Below are minimum direct gaps of 9 crystals of space group Fm-3m that contain chlorine. They come from WC calculations run in FLEUR MaX-R8.1. All structures come from an earlier relaxation with PBE. The mean atomic mass comes directly from the formula, not from the calculations.

```
crystal	minimum direct gap (eV)	mean atomic mass (u)
Cs2HfCl6	4.2	73.0
Rb2HfCl6	4.1	62.5
K6CdCl8	4.1	42.0
K2HfCl6	4.0	52.2
Cs2ScAgCl6	3.3	63.1
Cs2AgBiCl6	2.7	79.5
Cs2AgSbCl6	2.3	70.8
Tl3SbCl6	1.4	94.8
CdCu6Cl8	0.2	51.8
```

In these data, the minimum direct gap does not follow the mean atomic mass in any clear way. Each step down the group in K2HfCl6 4.0 eV, Rb2HfCl6 4.1 eV, Cs2HfCl6 4.2 eV brings a rise in the minimum direct gap.